**Lattice parameter a and band gap across crystals of space group I-42m that contain antimony, calculated values**

For 15 crystals of space group I-42m that contain antimony I calculated the lattice parameter a and band gap with PBEsol in VASP. The results are in the table that follows. Unlike the calculated columns, the mean atomic mass needs nothing beyond the formula.

\begin{tabular}{lrrr}
\hline
crystal & a (Å) & mean atomic mass (u) & band gap (eV) \\
\hline
CsAg2SbTe4 & 7.527 & 122.6 & 0.0 \\
RbAg2SbTe4 & 7.462 & 116.7 & 0.0 \\
Al3InSb4 & 6.253 & 85.4 & 0.9 \\
Ga3InSb4 & 6.219 & 101.4 & 0.0 \\
Cu3SbTe4 & 6.028 & 102.8 & 0.0 \\
NaCu2SbS4 & 5.759 & 50.0 & 0.3 \\
Ga3SbP4 & 5.632 & 56.9 & 0.0 \\
Cu3SbSe4 & 5.632 & 78.5 & 0.0 \\
Li3SbS4 & 5.629 & 33.9 & 2.1 \\
NaHf2SbO6 & 5.579 & 59.8 & 1.8 \\
LiHf2SbO6 & 5.561 & 58.2 & 1.8 \\
Cu2AgSbS4 & 5.504 & 60.6 & 0.0 \\
Cu3SbS4 & 5.343 & 55.1 & 0.0 \\
LaAl2SbO6 & 5.280 & 41.1 & 1.7 \\
Ga4SbPN2 & 5.125 & 57.5 & 0.0 \\
\hline
\end{tabular}

Crystals with a higher mean atomic mass tend to have a larger lattice parameter a as well, though not in every case. One exception is Cu2AgSbS4: its mean atomic mass is higher than that of NaCu2SbS4 (60.6 u against 50.0 u), yet its lattice parameter a is smaller (5.504 Å against 5.759 Å).

No crystal in the table exceeds CsAg2SbTe4 in lattice parameter a (7.527 Å), and none falls below Ga4SbPN2 (5.125 Å). Mean lattice parameter a: 7.006 Å for the 3 crystals that contain tellurium, 5.626 Å for the others.

Band gaps calculated with PBEsol are usually smaller than measured ones.